The volume per atom and density were calculated for 11 crystals of space group I-43d. The method is MACE-MPA-0. The program is MACE 0.3.16. The mean atomic mass comes from the formula, not from the calculations.

```
crystal    volume per atom (Å³)  mean atomic mass (u)  density (g/cm³)
Ge3N4                    11.783                  39.1             5.51
Ba4Sb3                   43.483                 130.7             4.99
La4Pb3                   34.598                 168.2             8.07
In4Si3O12                12.999                  38.7             4.95
La4Rh3                   26.088                 123.5             7.86
La4Sn3                   33.527                 130.3             6.45
Si3N4                     9.751                  20.0             3.41
Ba4Bi3                   45.971                 168.0             6.07
La3Au3As4                24.285                 130.7             8.94
La2C3                    17.244                  62.8             6.04
Sn3N4                    15.491                  58.9             6.31
```

Crystals with a higher mean atomic mass mostly have a larger volume per atom. One exception is La3Au3As4. It has a higher mean atomic mass than La4Sn3 (130.7 u against 130.3 u), but a smaller volume per atom (24.285 Å³ against 33.527 Å³). Consider Si3N4 9.751 Å³, Ge3N4 11.783 Å³, Sn3N4 15.491 Å³. One element goes down a group from each crystal to the next. The volume per atom rises every time.